### Calculated maximum gap near the Fermi level and maximum atomic spin moment of hydrogen interstitials

Below are 9 hydrogen interstitials with their maximum gap near the Fermi level and maximum atomic spin moment. Each value was computed in GPAW at the HSE06@PBE level. Before these calculations, the geometries were relaxed with r2SCAN.

| crystal | crystal structure | defect | max. gap near the Fermi level (eV) | max. spin moment of an atom (μB) |
|---|---|---|---|---|
| CaH2 | Pnma | H interstitial, cell of 25 atoms | 2.196 | 0.055 |
| AlBN2 | Pmc2_1 | H interstitial, cell of 65 atoms | 3.117 | 0.111 |
| ZnBeSe2 | R3m | H interstitial, cell of 29 atoms | 1.702 | 0.155 |
| AlN | wurtzite | H interstitial, cell of 49 atoms | 2.474 | 0.187 |
| KBr | CsCl type | H interstitial, cell of 33 atoms | 2.705 | 0.196 |
| MgS | wurtzite | H interstitial, cell of 37 atoms | 2.467 | 0.201 |
| Al2O3 | R-3c | H interstitial, cell of 41 atoms | 3.639 | 0.242 |
| SrF2 | fluorite | H interstitial, cell of 25 atoms | 5.177 | 0.258 |
| LuYTa2O8 | C2 | H interstitial, cell of 25 atoms | 4.511 | 0.418 |

Top of the range in maximum gap near the Fermi level: the H interstitial in SrF2, 5.177 eV. Bottom: the H interstitial in ZnBeSe2, 1.702 eV. A larger maximum gap near the Fermi level usually goes with a larger maximum atomic spin moment in this table. Compare the H interstitial in AlBN2 and the H interstitial in MgS. The H interstitial in AlBN2 has the larger maximum gap near the Fermi level, 3.117 eV against 2.467 eV. Its maximum atomic spin moment, 0.111 μB, is still smaller than the 0.201 μB of the H interstitial in MgS.